### Crystals of space group R32 compared by band gaps

Calculations with LDA in CP2K supplied the band gaps for the 9 crystals of space group R32 listed here. Before these calculations, the structures were relaxed with a different method, PBEsol. The column for mean atomic mass stands apart from the others, since it is obtained from the formula alone.

| crystal | mean atomic mass (u) | band gap (eV) |
|---|---|---|
| LaSc3B4O12 | 25.5 | 4.307 |
| ScAlO3 | 24.0 | 4.280 |
| MgSnO3 | 38.2 | 2.160 |
| LaCo3B4O12 | 27.5 | 0.635 |
| CdSnO3 | 55.8 | 0.309 |
| V2Al3As3 | 50.9 | 0.000 |
| V2In3As3 | 83.9 | 0.000 |
| CdSnS3 | 65.5 | 0.000 |
| Mg3V2As3 | 49.9 | 0.000 |

Separating out the 5 crystals that contain oxygen gives an average band gap of 2.338 eV for this group and 0.000 eV for all others. Where the mean atomic mass is higher, the band gap is generally smaller. One departure from the rule concerns CdSnO3 and Mg3V2As3. Although CdSnO3 has the higher mean atomic mass (55.8 u, compared with 49.9 u), its band gap of 0.309 eV is larger than the 0.000 eV of Mg3V2As3.